Calculations with PBEsol in Quantum ESPRESSO provided the maximum gap near the Fermi level, change in volume per atom and distance to the site's neighbours for the 8 gallium-doped crystals in the following table.

```
crystal,crystal structure,defect,max. gap near the Fermi level (eV),change in volume (%),mean distance to neighbours (Å)
Na2GeO3,Cmc2_1,"Ga-doped, cell of 36 atoms",3.0,0.8,1.8473
MgZn2CdO4,Pm,"Ga-doped, cell of 32 atoms",0.8,0.6,1.8912
SiGeO4,Cmmm,"Ga-doped, +1% biaxial strain in the (001) plane, cell of 24 atoms",2.8,2.0,1.9405
In2CdO4,spinel,"Ga-doped, cell of 28 atoms",0.8,-1.5,1.9461
BeF2,P6_222,"Ga-doped, cell of 27 atoms",4.1,2.8,1.9708
SiN2,Pa-3,"Ga-doped, cell of 24 atoms",4.5,2.8,2.0090
ZnIn2Se4,I-4,"Ga-doped, +0.75% biaxial strain in the (001) plane, cell of 35 atoms",0.8,0.8,2.4593
ScAl2InS6,R3,"Ga-doped, cell of 40 atoms",1.7,0.3,2.4767
```

The 3 crystals that contain indium have a mean maximum gap near the Fermi level of 1.1 eV, while the others average 3.0 eV. On the whole, the change in volume per atom follows the maximum gap near the Fermi level, with a larger maximum gap near the Fermi level usually accompanied by a larger change in volume per atom. For Ga-doped ScAl2InS6 and Ga-doped ZnIn2Se4, the tendency is reversed. Although Ga-doped ScAl2InS6 has the larger maximum gap near the Fermi level (1.7 eV against 0.8 eV), its change in volume per atom of 0.3 % is smaller than that of Ga-doped ZnIn2Se4, 0.8 %.